For each of 14 films with (010) faces, the surface energy, density of states near the Fermi level and work function were calculated with PBEsol in Quantum ESPRESSO and entered in the table below.

| crystal | crystal structure | film | surface energy (J/m²) | DOS within 0.2 eV of the Fermi level (states/eV per atom) | work function (eV) |
|---|---|---|---|---|---|
| Ti2CN(010) | C2/m | 7.5 Å | 3.5 | 0.36 | 3.7 |
| NbW(010) | Cmme | 9.1 Å | 3.0 | 0.85 | 4.7 |
| CoNiSiGe(010) | Pmn2_1 | 5.3 Å | 2.3 | 1.03 | 4.8 |
| Ag2W3(010) | Fmmm | 4.4 Å | 2.2 | 0.62 | 4.5 |
| Al2CoNi(010) | Pmc2_1 | 9.8 Å | 2.1 | 0.53 | 4.2 |
| Hf2NiCu(010) | Amm2 | 4.8 Å | 2.1 | 0.93 | 3.8 |
| Zr2NiPt(010) | Amm2 | 6.7 Å | 2.0 | 0.92 | 3.6 |
| ZrNi(010) | Cmcm | 14.8 Å | 1.8 | 0.87 | 3.7 |
| TiGe2(010) | Immm | 7.0 Å | 1.6 | 0.63 | 4.3 |
| TiVSi2(010) | Cmmm | 6.3 Å | 1.5 | 0.99 | 3.9 |
| TiWO4(010) | Cmmm | 13.7 Å | 0.9 | 0.63 | 4.8 |
| In3AuSn(010) | Cm | 3.5 Å | 0.6 | 0.74 | 4.0 |
| InPb(010) | C2/m | 10.3 Å | 0.5 | 0.51 | 3.9 |
| Cs2Rb(010) | Fmmm | 18.9 Å | 0.1 | 1.13 | 2.1 |

No clear relation between the work function and the density of states near the Fermi level appears in this table. The highest density of states near the Fermi level belongs to Cs2Rb(010) (1.13 states/eV per atom) and the lowest to Ti2CN(010) (0.36 states/eV per atom).